Here we have 13 crystals of space group Ama2. For each one, the volume per atom and density were calculated with PBE in the unnamed code.

| crystal | volume per atom (Å³) | density (g/cm³) |
|---|---|---|
| AlCuSiSe4 | 24.006 | 4.294 |
| CsCuAuCl3 | 31.972 | 4.326 |
| AlGaAg2Se4 | 25.864 | 5.043 |
| CsCuAuI3 | 39.302 | 5.451 |
| GaAuGeTe4 | 32.495 | 6.203 |
| Ti2NiSn | 16.614 | 6.825 |
| VMnZn | 13.057 | 7.260 |
| Mn2NiSn | 13.937 | 8.557 |
| HfVN2 | 10.316 | 10.360 |
| HfMnZn | 15.233 | 10.857 |
| HfNbN2 | 11.245 | 11.053 |
| TaMnZn | 14.090 | 11.835 |
| NiRe2Sn | 15.424 | 14.798 |

Now compare the volume per atom with the density. Crystals whose volume per atom is larger mostly have a lower density. This is a tendency, not a strict rule. NiRe2Sn and VMnZn break the pattern. The volume per atom of NiRe2Sn is larger: 15.424 Å³ against 13.057 Å³. But its density is higher: 14.798 g/cm³ against 7.260 g/cm³. NiRe2Sn is the denser of the two. This is despite its larger volume per atom. The whole reason is atomic mass: 137.5 u on average for NiRe2Sn, 57.1 u for VMnZn. Density is mean atomic mass over volume per atom. The same thing happens with CsCuAuI3 and AlCuSiSe4. CsCuAuI3 has a volume per atom of 39.302 Å³, and AlCuSiSe4 has 24.006 Å³. That gives CsCuAuI3 the larger volume per atom. But in density it is 5.451 g/cm³ against 4.294 g/cm³, so CsCuAuI3's density is higher. Compare CsCuAuI3 with AlCuSiSe4. The atoms of CsCuAuI3 have more room each. But they weigh more on average: 129.0 u versus 62.1 u. Since density is mass per atom over volume per atom, that mass wins out. So CsCuAuI3 ends up denser.